**Calculated band gaps of crystals that contain zinc**

For 8 crystals that contain zinc, the table gives the band gaps. These are calculated values, obtained with HSE06 in VASP. Structures were relaxed with r2SCAN first, and the properties were then calculated on those fixed structures with a different method. The mean atomic mass is not a calculated result. It follows directly from the chemical formula.

| crystal | structure | mean atomic mass (u) | band gap (eV) |
|---|---|---|---|
| Mg2ZnN2 | P-3m1 | 28 | 1.90 |
| La2ZnNiO6 | R-3 | 50 | 2.04 |
| SrZn2P2 | P-3m1 | 56 | 1.49 |
| ZnSe | rock salt | 72 | 0.00 |
| ZnCd2Se3 | Cc | 88 | 1.75 |
| ZnCd3HgSe5 | Cm | 100 | 1.20 |
| ZnCuAgSnTe4 | Ama2 | 108 | 0.00 |
| RbZnBi | P4/nmm | 120 | 0.00 |

As a rough rule in this set, the higher the mean atomic mass, the smaller the band gap, with some pairs breaking the pattern. Compare ZnCd3HgSe5 with ZnSe. The mean atomic mass is 100 u for ZnCd3HgSe5 and 72 u for ZnSe, so ZnCd3HgSe5 has the higher mean atomic mass. Even so, its band gap is larger: 1.20 eV against 0.00 eV.